### Exercise on crystals that contain tantalum: effective electron mass and minimum direct gap

Using VASP at the TPSS level, we computed the effective electron mass and minimum direct gap of 10 crystals that contain tantalum. The table collects these results. We did not relax the structures again, since they had already been relaxed with PBEsol. The mean atomic mass is included for comparison. It is taken from the formula and does not depend on the calculations.

| crystal | structure | mean atomic mass (u) | electron mass (mₑ) | minimum direct gap (eV) |
|---|---|---|---|---|
| Ta2Cd2O7 | Fd-3m | 63.52 | 0.3 | 2.65 |
| Lu2TaNbO8 | P2 | 62.65 | 4.2 | 3.74 |
| TaNbAg2O6 | R3 | 58.56 | 0.6 | 1.76 |
| YTaO4 | P2/c | 55.64 | 1.7 | 4.53 |
| KLiTa2O6 | R32 | 50.39 | 0.5 | 2.67 |
| Na2TaNbO6 | R3 | 41.58 | 0.6 | 2.74 |
| Li2TaSbO6 | R3 | 41.26 | 0.7 | 3.70 |
| Sc2TaNbO8 | P2 | 40.98 | 2.0 | 3.80 |
| Li2TaNbO6 | R-3 | 38.37 | 0.6 | 3.12 |
| Li2TaPO6 | R3 | 32.18 | 1.4 | 4.20 |

The effective electron mass ranges from 0.3 mₑ for Ta2Cd2O7 to 4.2 mₑ for Lu2TaNbO8. Crystals with a larger minimum direct gap mostly have a larger effective electron mass as well, although this is a tendency rather than a strict rule. A counterexample is found in YTaO4 and Lu2TaNbO8: 4.53 eV against 3.74 eV in minimum direct gap, so YTaO4 has the larger minimum direct gap, but 1.7 mₑ against 4.2 mₑ in effective electron mass, so its effective electron mass is smaller. With a minimum direct gap of 3.74 eV and 3.80 eV, Lu2TaNbO8 and Sc2TaNbO8 are almost alike in this respect. Their effective electron mass is not: 4.2 mₑ against 2.0 mₑ.